The 11 crystals of two elements in the table below were treated with PBE0@PBE in GPAW, and their calculated minimum direct gaps are listed. The geometries were taken from earlier relaxations performed with PBEsol. The mean atomic mass is not a calculated quantity but follows directly from the chemical formula.

| crystal | structure | minimum direct gap (eV) | mean atomic mass (u) |
|---|---|---|---|
| SiO2 | Fddd | 8.3 | 20 |
| Si5Ge | I-4m2 | 1.7 | 36 |
| SnO2 | P3_221 | 4.0 | 50 |
| GaP | zinc blende | 3.5 | 50 |
| SrO | P6_3/mmc | 4.9 | 52 |
| SnF2 | rutile | 4.4 | 52 |
| In2S3 | P6_1 | 3.4 | 65 |
| Rb2S | antifluorite | 4.2 | 68 |
| PbF2 | Pnma | 6.6 | 82 |
| RbBr | CsCl type | 6.3 | 83 |
| Bi2O3 | Fdd2 | 3.6 | 93 |

For the crystals in the table, the minimum direct gap and the mean atomic mass appear to be unrelated.